**Substitution energy and maximum gap near the Fermi level for a set of point defects in crystals that contain selenium**

We report calculated substitution energy and maximum gap near the Fermi level for 10 point defects in crystals that contain selenium. Calculations used r2SCAN in VASP 6.6.1.

\begin{tabular}{lrrrr}
\hline
crystal & crystal structure & defect & substitution energy (eV) & max. gap near the Fermi level (eV) \\
\hline
VSe & Cmcm & Fe-doped, cell of 32 atoms & 1.6 & 0.70 \\
VTl3Se4 & I-43m & Te-doped, cell of 32 atoms & 0.6 & 1.66 \\
Cd6Se5S & R3 & Au-doped, cell of 24 atoms & 2.5 & 0.60 \\
MgSe & wurtzite & Sb-doped, cell of 48 atoms & 3.7 & 1.73 \\
Na3SbSeS3 & R3m & Mo-doped, cell of 32 atoms & -0.6 & 1.41 \\
Be3CdSeS3 & P3m1 & As-doped, cell of 32 atoms & 2.5 & 1.53 \\
Ag3SeNO3 & R3c & Bi-doped, cell of 32 atoms & 1.3 & 0.51 \\
Pb3SeS2 & I4/mmm & I-doped, cell of 30 atoms & 1.0 & 0.77 \\
CdSe & zinc blende & Hg-doped, cell of 32 atoms & 1.1 & 0.90 \\
Ga2CuAgTe2Se2 & C2 & Sb-doped, cell of 40 atoms & 1.1 & 0.43 \\
\hline
\end{tabular}

No clear relation between maximum gap near the Fermi level and substitution energy is apparent in this set. Defects are treated in the neutral charge state. Formation energies are given relative to the pure elements as reservoirs.